### Elastic constant C33, elastic constant C12 and elastic constant C13 for crystals of space group I-4

For 11 crystals of space group I-4, the table reports elastic constant C33, elastic constant C12 and elastic constant C13. All entries come from SevenNet-l3i5+D3(BJ) calculations run in SevenNet.

| crystal | C33 (GPa) | C12 (GPa) | C13 (GPa) |
|---|---|---|---|
| Hf2SiGeO8 | 342 | 189.32 | 156 |
| ZrHfGe2O8 | 309 | 174.72 | 145 |
| SiGeSn2O8 | 197 | 185.06 | 118 |
| LaScTaNbO8 | 187 | 191.98 | 86 |
| LaScTa2O8 | 180 | 180.88 | 85 |
| LaLuNb2O8 | 186 | 121.07 | 80 |
| Al4GaP5 | 126 | 63.73 | 75 |
| LaYNb2O8 | 174 | 116.57 | 74 |
| Al4GaAs4P | 103 | 55.76 | 64 |
| GaNO4 | 65 | 19.04 | 47 |
| AlNO4 | 68 | 10.42 | 44 |

In general, a higher elastic constant C13 goes with a higher elastic constant C33 in this table. For LaScTa2O8 (elastic constant C13 85 GPa, elastic constant C33 180 GPa) and LaLuNb2O8 (elastic constant C13 80 GPa, elastic constant C33 186 GPa), the tendency fails: the higher elastic constant C13 belongs to LaScTa2O8, yet its elastic constant C33 is lower. Among all entries, Hf2SiGeO8 shows the highest elastic constant C13 (156 GPa) and AlNO4 the lowest (44 GPa).